Minimum optical phonon frequency and onset of strong absorption across crystals that contain scandium

PBEsol calculations in VASP gave the minimum optical phonon frequency and onset of strong absorption listed here for 9 crystals that contain scandium.

| crystal | structure | min. optical phonon at Γ (cm⁻¹) | onset of absorption above 10 per μm (eV) |
|---|---|---|---|
| Sc3GaN4 | P-43m | 201.6 | 3.22 |
| ScTaSn2O6 | Fm-3m | -184.3 | 2.99 |
| ScAgO2 | R-3m | 96.3 | 2.79 |
| La2ScAlO6 | R-3 | -30.7 | 4.70 |
| Sc2TaNbO8 | P2 | 126.1 | 4.03 |
| ScAg2SbS4 | P2/m | 26.6 | 1.31 |
| ScAg2BiS4 | P2/m | 20.9 | 1.66 |
| ScCuS2 | I-42d | 54.6 | 1.92 |
| ScB3N4 | P-43m | 316.8 | 3.56 |

Across these crystals, minimum optical phonon frequency and onset of strong absorption do not follow each other in any clear way. La2ScAlO6 has the highest onset of strong absorption in the table, 4.70 eV, and ScAg2SbS4 the lowest onset of strong absorption, 1.31 eV. The 3 crystals that contain sulfur have a mean onset of strong absorption of 1.63 eV, the others one of 3.55 eV. In this table a negative frequency denotes an imaginary mode. Its presence means the structure is unstable as given. Calculations of this kind do not show whether all of these crystals can be made, and some exist only on paper.